**A comparison of point defects in crystals that contain selenium by distance to the site's neighbours and change in volume per atom**

For this report I calculated the distance to the site's neighbours and change in volume per atom of 20 point defects in crystals that contain selenium with SevenNet-0+D3(BJ), using SevenNet, and the results are collected in the table.

```
crystal      crystal structure                                                                defect  mean distance to neighbours (Å)  change in volume (%)
Cd8Se3S5                  P3m1                                             I-doped, cell of 48 atoms                             2.97                  1.48
Bi2Se3                    Pnma                                                              12.5% Cr                             2.90                 -2.66
BiSbSe3                    R3m                    14.3% Cd, −0.5% biaxial strain in the (0001) plane                             2.87                 -0.99
Ga3InTeSe3                P3m1                                            Sb-doped, cell of 32 atoms                             2.81                 -0.48
GaInSeS                  P-6m2                                                              12.5% Pb                             2.74                  1.42
Mo4Te3Se2S3               P3m1                                            Sb-doped, cell of 36 atoms                             2.71                 -0.15
GaIn3Te2Se2               P3m1                                            Cl-doped, cell of 32 atoms                             2.69                  0.53
ZrSnSe2S2                 P3m1                                                              12.5% As                             2.64                  1.64
Cu2ZnSnSe4                 I-4                                                                10% Cd                             2.64                  1.98
ZrHfSe2S2                 P3m1    Cl-doped, +1% biaxial strain in the (0001) plane, cell of 24 atoms                             2.63                 -0.08
Ga8Se5S3                  P3m1                                            Te-doped, cell of 48 atoms                             2.62                  1.57
ZrSe2                CdI2 type  P-doped, +0.75% biaxial strain in the (0001) plane, cell of 27 atoms                             2.58                 -0.26
HfSeS                    P-3m1                                            Zr-doped, cell of 24 atoms                             2.58                  0.18
Mo4SeS7                   P3m1                                                              4.76% As                             2.54                  1.43
WSe2                  P6_3/mmc  As-doped, −0.5% biaxial strain in the (0001) plane, cell of 24 atoms                             2.53                  0.72
MoSe2                 P6_3/mmc                                            Fe-doped, cell of 24 atoms                             2.45                 -0.74
MoTeSe                  P6_3mc                                             P-doped, cell of 24 atoms                             2.42                 -1.24
Al2GaInSe6                  P1                                                              16.7% Ti                             2.41                  0.32
NaScSe2O6                 Pnma                                             Y-doped, cell of 40 atoms                             2.25                  2.64
Hf2SnSe6                 P-3m1                                             N-doped, cell of 36 atoms                             2.08                 -1.73
```

I found the largest distance to the site's neighbours for I-doped Cd8Se3S5, at 2.97 Å, while the smallest belongs to N-doped Hf2SnSe6, at 2.08 Å. I could not find any clear relation between the change in volume per atom and the distance to the site's neighbours in this table.